## Results for films with (010) faces: electron affinity, band gap and ionisation energy

The table lists the calculated electron affinity, band gap and ionisation energy of 14 films with (010) faces. All values were obtained with LAK in VASP 6.6.1. The crystal structures were relaxed beforehand with PBEsol.

<table>
<tr><th>crystal</th><th>crystal structure</th><th>film</th><th>electron affinity (eV)</th><th>band gap (eV)</th><th>ionisation energy (eV)</th></tr>
<tr><td>SrCl2(010)</td><td>–</td><td>13 Å, Cl at the surface</td><td>2.360</td><td>5.6</td><td>7.96</td></tr>
<tr><td>CsHClF(010)</td><td>Ima2</td><td>10.3 Å</td><td>1.499</td><td>5.6</td><td>7.05</td></tr>
<tr><td>PbF2(010)</td><td>Pnma</td><td>7.7 Å</td><td>2.004</td><td>4.9</td><td>6.90</td></tr>
<tr><td>Si3GeO8(010)</td><td>Immm</td><td>9.0 Å</td><td>4.228</td><td>3.9</td><td>8.17</td></tr>
<tr><td>ZrHfO4(010)</td><td>Pmmn</td><td>5.4 Å</td><td>2.030</td><td>2.9</td><td>4.97</td></tr>
<tr><td>GeSnO4(010)</td><td>Cmmm</td><td>6.6 Å</td><td>6.125</td><td>2.0</td><td>8.09</td></tr>
<tr><td>Al2GaInP4(010)</td><td>Cm</td><td>7.9 Å</td><td>4.017</td><td>1.9</td><td>5.96</td></tr>
<tr><td>AgBi2S3Cl(010)</td><td>P2_1/m</td><td>4.0 Å</td><td>3.677</td><td>1.9</td><td>5.58</td></tr>
<tr><td>ScInN2(010)</td><td>Pmmn</td><td>9.1 Å</td><td>2.396</td><td>1.9</td><td>4.28</td></tr>
<tr><td>AgPS3(010)</td><td>C2/m</td><td>10.1 Å</td><td>3.732</td><td>1.9</td><td>5.59</td></tr>
<tr><td>Ta2O5(010)</td><td>Cmmm</td><td>19.5 Å</td><td>4.359</td><td>1.5</td><td>5.89</td></tr>
<tr><td>Si5Sn(010)</td><td>Imm2</td><td>17.8 Å, H-capped</td><td>3.465</td><td>1.0</td><td>4.50</td></tr>
<tr><td>Ge2Sb2Te5(010)</td><td>Cm</td><td>6.0 Å</td><td>3.763</td><td>0.4</td><td>4.16</td></tr>
<tr><td>AlGa2SbAs2(010)</td><td>Imm2</td><td>6.2 Å</td><td>4.710</td><td>0.3</td><td>4.96</td></tr>
</table>

The band gaps and ionisation energies in the table are broadly correlated: crystals with a larger band gap mostly show a higher ionisation energy. Counter to this tendency, the ionisation energy of ZrHfO4(010) (4.97 eV) is lower than that of Al2GaInP4(010) (5.96 eV), even though the band gap of ZrHfO4(010) is larger (2.9 eV vs 1.9 eV).

PbF2(010) and GeSnO4(010) constitute a further exception. The band gap of PbF2(010) (4.9 eV) is larger than that of GeSnO4(010) (2.0 eV), but its ionisation energy (6.90 eV) is lower than that of GeSnO4(010) (8.09 eV). Averaged over the 3 crystals that contain chlorine, the band gap is 4.4 eV. For the other crystals, the average is 2.1 eV.